Computed defect formation energy and gap between filled and empty levels, tellurium vacancies in crystals that contain selenium

I ran PBE+D3(BJ) calculations in VASP for 16 tellurium vacancies in crystals that contain selenium and collected their defect formation energy and gap between filled and empty levels in the table below.

\begin{tabular}{lrrrr}
\hline
crystal & crystal structure & defect & defect formation energy (eV) & gap between filled and empty levels (eV) \\
\hline
Sb2TeSe2 & R-3m & Te vacancy, cell of 34 atoms & 1.9 & 0.000 \\
Bi5SbTe5Se & P3m1 & Te vacancy (site 1 of 5), cell of 35 atoms & 1.7 & 0.019 \\
WMo3Te2Se6 & P3m1 & Te vacancy (site 2 of 2), cell of 35 atoms & 2.3 & 0.079 \\
GaIn3Te2Se2 & P3m1 & Te vacancy (next to 3 Ga), cell of 31 atoms & 2.6 & 0.111 \\
BiSb3Te4Se2 & Pm & Te vacancy (next to 1 Bi and 5 Sb), cell of 29 atoms & 1.7 & 0.121 \\
Sb6Te8Se & Cm & Te vacancy (site 4 of 5), cell of 29 atoms & 1.6 & 0.125 \\
Ga4TeSe3 & P3m1 & Te vacancy, cell of 31 atoms & 1.9 & 0.153 \\
Sb4Te5Se & C2/m & Te vacancy (site 2 of 3), cell of 29 atoms & 1.5 & 0.166 \\
Mo2TeSe2S & P2\_1/m & Te vacancy, cell of 23 atoms & 2.5 & 0.182 \\
Ga8Te3Se3S2 & Pm & Te vacancy (site 2 of 3), cell of 31 atoms & 2.2 & 0.186 \\
WMoTeSe3 & P3m1 & Te vacancy, cell of 23 atoms & 2.3 & 0.195 \\
BiSbTe2Se & Pm & Te vacancy (next to 3 Bi and 3 Sb), cell of 29 atoms & 1.6 & 0.232 \\
Sb2Te2Se & P1 & Te vacancy (site 2 of 4), cell of 29 atoms & 1.6 & 0.331 \\
Bi2Sb2Te3Se3 & R3m & Te vacancy (site 3 of 3), cell of 29 atoms & 1.8 & 0.394 \\
ScSb3Te4Se2 & Pm & Te vacancy (site 2 of 4), cell of 29 atoms & 1.9 & 0.459 \\
W2TeSe3 & P3m1 & Te vacancy, cell of 23 atoms & 2.2 & 0.487 \\
\hline
\end{tabular}

I see no clear relation between gap between filled and empty levels and defect formation energy in this table.

Defect energies are for neutral defects, with atoms exchanged with the pure elements.